The table below lists substitution energy and distance to the site's neighbours for 10 point defects in crystals that contain tungsten, all calculated with r2SCAN+D3(BJ) in the unnamed plane-wave code.

```
crystal      crystal structure                      defect  substitution energy (eV)  mean distance to neighbours (Å)
WSe2                  P6_3/mmc  Ge-doped, cell of 54 atoms                       4.2                           2.5616
WS2                   P6_3/mmc  Ba-doped, cell of 24 atoms                       6.6                           2.7283
WMoS4                    P-3m1   P-doped, cell of 48 atoms                       1.9                           2.4069
W4Se7S                      Pm   P-doped, cell of 24 atoms                       1.3                           2.3958
W2Mo2Te7Se                  Pm  Sb-doped, cell of 24 atoms                       0.9                           2.7362
NbWSeS3                     Cm  Te-doped, cell of 24 atoms                       0.9                           2.7473
Nb2WMoS8                  Pmm2   P-doped, cell of 24 atoms                       2.1                           2.4283
W2Mo2Te5Se3                 Pm  As-doped, cell of 24 atoms                       0.6                           2.5368
W3MoS8                    Pmm2  As-doped, cell of 24 atoms                       2.2                           2.5198
W3MoTe4S4                   Pm  As-doped, cell of 24 atoms                       1.5                           2.5215
```

Ba-doped WS2 shows the highest substitution energy in the table (6.6 eV), while As-doped W2Mo2Te5Se3 shows the lowest (0.6 eV). Sorting the table by distance to the site's neighbours does not bring the substitution energies into any clear order. Averaged over the 3 crystals that contain tellurium, the substitution energy is 1.0 eV, against 2.7 eV for the rest. Similar distance to the site's neighbours does not imply similar substitution energy: Ba-doped WS2 (2.7283 Å, 6.6 eV) and Sb-doped W2Mo2Te7Se (2.7362 Å, 0.9 eV) show this.

Neutral defects are assumed throughout, with energies for atoms exchanged with the pure elements.